The table lists the band gap, density and volume per atom of 12 crystals that contain oxygen, calculated with PBE in GPAW.

| crystal | band gap (eV) | density (g/cm³) | volume per atom (Å³) |
|---|---|---|---|
| Rb2TaNbO6 (I4mm) | 1.93 | 5.282 | 17.0 |
| VWO5 (I4mm) | 0.00 | 4.419 | 16.9 |
| BaSrZrSnO6 (F-43m) | 4.05 | 6.104 | 14.4 |
| Ag2CO3 (P6_3/mmc) | 0.62 | 5.337 | 14.3 |
| Hf3O8 (Cmmm) | 0.00 | 7.108 | 14.1 |
| NaTiO3 (P4mm) | 0.00 | 2.892 | 13.6 |
| Sr2HfTiO6 (Fm-3m) | 2.51 | 6.232 | 13.3 |
| Ca2ScNbO6 (I4/m) | 3.23 | 4.149 | 12.6 |
| ZnIn2GeO6 (P-6m2) | 0.00 | 6.185 | 12.4 |
| Sr2TiRuO6 (I4/m) | 0.00 | 5.681 | 12.3 |
| LaNbSi2O8 (I-4m2) | 2.32 | 4.723 | 12.2 |
| Cd2SiGeO6 (R3) | 1.84 | 6.206 | 11.3 |

Grouping the crystals by whether they contain niobium gives a mean band gap of 2.49 eV for the 3 that do and 1.00 eV for the others. The values of volume per atom scatter without a clear dependence on band gap.